# Table of volume per atom and density for crystals of two elements

This page collects the volume per atom and density of 10 crystals of two elements, as calculated with LDA-PW92 in ABACUS 3.10.1. The mean atomic mass was worked out from the formula of each crystal, not from the calculations.

```
crystal             mean atomic mass (u)  volume per atom (Å³)  density (g/cm³)
PbTe (rock salt)                   167.4                  32.5              8.6
HgS (zinc blende)                  116.3                  24.5              7.9
GaSb (zinc blende)                  95.7                  27.6              5.8
CdS (zinc blende)                   72.2                  23.9              5.0
ZrS2 (CdI2 type)                    51.8                  21.2              4.1
GaN (wurtzite)                      41.9                  11.0              6.3
KCl (rock salt)                     37.3                  28.0              2.2
FeO (rock salt)                     35.9                   9.2              6.5
SiC (zinc blende)                   20.0                  10.1              3.3
BN (zinc blende)                    12.4                   5.7              3.6
```

There is a general tendency here: where the mean atomic mass is higher, the density is usually higher as well. This does not hold for CdS and FeO. The mean atomic mass of CdS is higher (72.2 u against 35.9 u), but its density of 5.0 g/cm³ is lower than the 6.5 g/cm³ of FeO.

The lower density of CdS comes from the room its atoms take up. They occupy 23.9 Å³ each, compared with 9.2 Å³ in FeO, which more than offsets their greater mass. The density ranges from 2.2 g/cm³ for KCl up to 8.6 g/cm³ for PbTe.